Listed here are 8 crystals of three elements together with their formation energy and density of states near the Fermi level, which were obtained from PBEsol calculations in VASP.

| crystal | structure | formation energy (eV/atom) | DOS within 0.2 eV of the Fermi level (states/eV per atom) |
|---|---|---|---|
| ReTcO6 | P4/mmm | -1.59 | 0.248 |
| Ti3Mo3Si4 | Amm2 | -0.65 | 0.753 |
| Au3PtSn4 | P2/m | -0.30 | 0.344 |
| Mn2SbAs | P-6m2 | -0.09 | 0.627 |
| Ag2Au3Sn | C2/m | -0.06 | 0.230 |
| GaIn2Sb3 | P-3m1 | 0.02 | 0.585 |
| Ni2Ir3Ru | P3m1 | 0.05 | 1.285 |
| GaSb2P3 | P-6m2 | 0.22 | 0.351 |

Among these crystals, GaSb2P3 has the highest formation energy, 0.22 eV/atom, and ReTcO6 the lowest formation energy, -1.59 eV/atom. Comparing the formation energy with the density of states near the Fermi level across the table reveals no systematic trend. A mean formation energy of 0.05 eV/atom is found for the 3 entries that contain antimony, while the remaining entries give -0.51 eV/atom.